For 6 crystals of space group C2/m, the table gives the minimum optical phonon frequency and lattice parameter a that CHGNet 0.3.0 calculations in the chgnet package yield.

| crystal | min. optical phonon at Γ (cm⁻¹) | a (Å) |
|---|---|---|
| WAs2 | 73 | 9.278 |
| Ta2CoO6 | −158 | 9.889 |
| Na2FeCoF6 | 51 | 10.304 |
| Na2CrFeF6 | −237 | 10.395 |
| Na2MnFeF6 | 41 | 10.425 |
| Si | 125 | 13.970 |

Knowing the minimum optical phonon frequency of a crystal in this table tells us little about its lattice parameter a. The minimum optical phonon frequency ranges from −237 cm⁻¹ for Na2CrFeF6 to 125 cm⁻¹ for Si. We write imaginary phonon frequencies as negative values in the table. When one appears, the structure is not stable in the form shown.